For this table we took 7 crystals of space group P4/mmm that contain phosphorus and ran WC calculations in GPAW 26.7.0 to get their formation energy, density and lattice parameter a. The mean atomic mass was simply worked out from each formula and was not part of the calculated results.

```
crystal  mean atomic mass (u)  formation energy (eV/atom)  density (g/cm³)   a (Å)
Ga2SbP                  73.05                       0.080              6.0  3.8594
CsZn4P3                 60.92                      -0.318              4.9  4.0261
Ca2MgPN                 29.89                      -1.005              2.7  4.7253
In2SbP                  95.59                       0.075              6.6  4.0920
CuSnPF                  58.06                      -0.653              5.7  3.8894
Al2SbP                  51.67                      -0.034              4.3  3.8305
SrCa2PN                 42.55                      -1.003              3.2  4.6976
```

Ca2MgPN stood out with the largest lattice parameter a of the set, 4.7253 Å, and Al2SbP with the smallest lattice parameter a, 3.8305 Å. On the whole, lattice parameter a and formation energy pulled in opposite directions here. Where the lattice parameter a was larger, the formation energy was mostly lower. In2SbP and CuSnPF were among the cases that broke the trend. With 4.0920 Å, In2SbP had a lattice parameter a that was larger than the 3.8894 Å of CuSnPF, and still its formation energy of 0.075 eV/atom was higher than the -0.653 eV/atom of CuSnPF. In the series Al2SbP 3.8305 Å, Ga2SbP 3.8594 Å, In2SbP 4.0920 Å, where only one element changed down a group, the lattice parameter a went up each time.